Table of volume per atom, maximum zone-centre phonon frequency without LO shift, bulk modulus and minimum optical phonon frequency for crystals of space group Pm-3n

The 6 crystals of space group Pm-3n in this table are compared by volume per atom, maximum zone-centre phonon frequency without LO shift, bulk modulus and minimum optical phonon frequency. The calculations used PBE and were run in VASP.

| crystal | volume per atom (Å³) | max. phonon at Γ, no LO shift (cm⁻¹) | bulk modulus (GPa) | min. optical phonon at Γ (cm⁻¹) |
|---|---|---|---|---|
| Nb3Au | 17.89 | 218.4 | 184 | 77.91 |
| LaPd3Se4 | 22.56 | 224.3 | 85 | −28.61 |
| AgMo3 | 16.02 | 221.5 | 223 | 96.90 |
| MgO | 14.85 | 671.3 | 95 | 191.93 |
| TiMo3 | 16.03 | 279.0 | 213 | 118.71 |
| Ta3Au | 17.97 | 209.3 | 203 | 70.92 |

There is a general tendency for the maximum zone-centre phonon frequency without LO shift to be higher where the minimum optical phonon frequency is higher. Nb3Au and LaPd3Se4 run against this tendency. Although the minimum optical phonon frequency of Nb3Au is higher, 77.91 cm⁻¹ as against −28.61 cm⁻¹, its maximum zone-centre phonon frequency without LO shift (218.4 cm⁻¹) is lower than that of LaPd3Se4 (224.3 cm⁻¹). The maximum zone-centre phonon frequency without LO shift is highest for MgO (671.3 cm⁻¹) and lowest for Ta3Au (209.3 cm⁻¹).

In the table, a negative frequency denotes an imaginary frequency. An imaginary frequency shows that the structure is not stable in this form.